# Mean nearest-neighbour distance, minimum direct gap, ionisation energy and electron affinity of films that contain arsenic

Calculations with PBE in GPAW give the mean nearest-neighbour distance, minimum direct gap, ionisation energy and electron affinity of the 10 films that contain arsenic shown in the table.

| crystal | crystal structure | film | mean nearest-neighbour distance (Å) | minimum direct gap (eV) | ionisation energy (eV) | electron affinity (eV) |
|---|---|---|---|---|---|---|
| B6As2PN3(10-10) | P31m | 8.9 Å | 1.62 | 1.0 | 4.493 | 4.141 |
| AlGa2SbAs2(100) | I-4m2 | 4.2 Å | 2.47 | 1.1 | 4.970 | 3.920 |
| MgSnAs2(11-20) | R3m | 8.7 Å | 2.58 | 0.6 | 5.082 | 4.517 |
| AlGa3InAs5(010) | Cm | 6.2 Å | 2.50 | 0.7 | 5.091 | 4.640 |
| AlGaInAs3(010) | Imm2 | 4.2 Å | 2.47 | 1.4 | 5.222 | 3.870 |
| In2BAs3(11-20) | P3m1 | 4.1 Å | 2.32 | 1.5 | 5.251 | 3.785 |
| Ga3AlAs4(11-20) | P3m1 | 8.1 Å | 2.46 | 1.5 | 5.274 | 3.846 |
| AlAs(10-10) | wurtzite | 14.0 Å | 2.45 | 1.6 | 5.316 | 3.831 |
| AlGa2As3(100) | Imm2 | 4.1 Å | 2.43 | 1.8 | 5.375 | 3.637 |
| Al3AsP2(100) | I-4m2 | 3.9 Å | 2.33 | 2.2 | 5.788 | 3.731 |

The largest minimum direct gap in the table belongs to Al3AsP2(100), with 2.2 eV. The smallest belongs to MgSnAs2(11-20), with 0.6 eV. The minimum direct gap and the electron affinity tend to run in opposite directions: where the minimum direct gap is larger, the electron affinity is usually smaller. The trend does not hold for every pair. AlGa3InAs5(010) has the larger minimum direct gap (0.7 eV against 0.6 eV), yet its electron affinity is larger than that of MgSnAs2(11-20) (4.640 eV against 4.517 eV). Averaged over the 7 crystals that contain aluminium, the minimum direct gap is 1.5 eV, compared with 1.0 eV for the remaining crystals.